Films with (11-20) faces that contain selenium: minimum direct gap and mean nearest-neighbour distance

Listed here are 10 films with (11-20) faces that contain selenium together with their minimum direct gap and mean nearest-neighbour distance, each calculated with PBE in GPAW 26.7.0.

| crystal | crystal structure | film | minimum direct gap (eV) | mean nearest-neighbour distance (Å) |
|---|---|---|---|---|
| MgCdSe2(11-20) | P3m1 | 6.5 Å | 2.175 | 2.57 |
| ZnSe(11-20) | wurtzite | 10.1 Å | 1.923 | 2.44 |
| BeSe(11-20) | wurtzite | 14.6 Å | 3.102 | 2.21 |
| Sc2Te2Se(11-20) | P-6m2 | 4.4 Å | 0.404 | 2.70 |
| HgCdSe2(11-20) | – | 9 Å, Se at the surface | 1.090 | 2.63 |
| SnPbSeS(11-20) | R3m | 4.3 Å | 1.530 | 2.69 |
| Pb3SeS2(11-20) | P-3m1 | 4.3 Å | 1.842 | 2.75 |
| Pb2SeS(11-20) | R-3m | 4.3 Å | 1.833 | 2.76 |
| CdHgSeS(11-20) | – | 9 Å, S at the surface | 1.156 | 2.54 |
| BaPbSeS(11-20) | R3m | 4.5 Å | 2.397 | 2.79 |

BeSe(11-20) shows the largest minimum direct gap, 3.102 eV, whereas Sc2Te2Se(11-20) shows the smallest, 0.404 eV. For these crystals, knowing the minimum direct gap gives little indication of the mean nearest-neighbour distance.